The table lists the maximum shift of a host atom and maximum gap near the Fermi level of 13 sulfur interstitials. All values were calculated with PBE in VASP 6.6.1.

```
crystal   crystal structure                                                                      defect  max. shift of a host atom (Å)  max. gap near the Fermi level (eV)
KLuS2                  R-3m                                            S interstitial, cell of 29 atoms                          1.035                                 2.4
Zn3Se2S                P3m1                                            S interstitial, cell of 25 atoms                          1.018                                 1.0
NaLuS2                 R-3m                                            S interstitial, cell of 29 atoms                          1.029                                 2.3
TlBiS2                 R-3m  S interstitial, +1.5% biaxial strain in the (0001) plane, cell of 29 atoms                          0.755                                 0.5
Mg2SeS                P-4m2                                            S interstitial, cell of 33 atoms                          1.075                                 2.4
KCrS2                  R-3m                                            S interstitial, cell of 29 atoms                          0.745                                 1.2
InPS4                   I-4                                            S interstitial, cell of 31 atoms                          0.709                                 2.0
Cd5Se2S3                R3m                                            S interstitial, cell of 31 atoms                          1.070                                 0.5
PbS               rock salt                                            S interstitial, cell of 33 atoms                          0.987                                 0.4
Mg3CdS4               Pm-3m                                            S interstitial, cell of 33 atoms                          0.979                                 0.5
Zn2TeS                  R3m                                            S interstitial, cell of 29 atoms                          2.031                                 0.7
Na2S           antifluorite                                            S interstitial, cell of 49 atoms                          1.031                                 2.0
Sn2SeS3                Ima2                                            S interstitial, cell of 25 atoms                          1.194                                 0.2
```

The S interstitial in Zn3Se2S and the S interstitial in NaLuS2 match closely in maximum shift of a host atom (1.018 Å, 1.029 Å). Yet the maximum gap near the Fermi level of the S interstitial in Zn3Se2S is 1.0 eV, while that of the S interstitial in NaLuS2 is 2.3 eV. In this set, the maximum gap near the Fermi level does not follow the maximum shift of a host atom in any clear way.